**Table of ionisation energy, minimum direct gap, surface energy and electron affinity for films that contain calcium**

The table below lists the ionisation energy, minimum direct gap, surface energy and electron affinity of 14 films that contain calcium, all calculated with PBE in VASP.

```
crystal          crystal structure    film  ionisation energy (eV)  minimum direct gap (eV)  surface energy (J/m²)  electron affinity (eV)
CaF2(010)                   Pmc2_1  16.7 Å                   7.922                      5.8                  0.635                     2.2
CaV2O6(010)                   C2/m   3.7 Å                   7.225                      2.6                  0.340                     4.7
CaTi2O5(010)                  Pmmn  17.6 Å                   6.683                      3.1                  0.622                     3.9
Cs2CaZnBr6(110)              Fm-3m  11.8 Å                   6.225                      2.6                  0.196                     3.6
CaHF(110)             half-Heusler   9.7 Å                   4.817                      4.2                  0.545                     1.0
CaSe(001)                rock salt   8.8 Å                   4.781                      2.3                  0.369                     2.5
SrCaH4(100)                 Pmn2_1   7.5 Å                   4.340                      3.3                  0.543                     1.2
CaGa2Sb2(11-20)               R-3m   4.4 Å                   4.276                      1.0                  0.452                     3.4
CaCuP(11-20)              P6_3/mmc   6.1 Å                   4.135                      0.5                  1.115                     3.6
CaMg2Sb2(0001)               P-3m1  15.2 Å                   3.930                      1.6                  0.510                     2.8
CaMgGe(110)           half-Heusler   4.8 Å                   3.302                      0.7                  0.625                     2.7
Ca4ZnO5(110)                  I4/m   5.3 Å                   3.190                      2.1                  1.105                     1.4
Ca4TeCI2(010)                 C2/m   8.3 Å                   3.187                      0.9                  0.420                     2.3
CaBe2CS(11-20)                P3m1   3.4 Å                   2.852                      1.1                  0.529                     1.7
```

CaF2(010) has the largest minimum direct gap in the table, at 5.8 eV. The smallest minimum direct gap belongs to CaCuP(11-20), at 0.5 eV. On the whole, the ionisation energy goes up with the minimum direct gap: where the minimum direct gap is larger, the ionisation energy is mostly higher too. An example that does not fit is CaBe2CS(11-20), whose minimum direct gap of 1.1 eV is larger than the 0.5 eV of CaCuP(11-20), while its ionisation energy, at 2.852 eV, is lower than the 4.135 eV of CaCuP(11-20).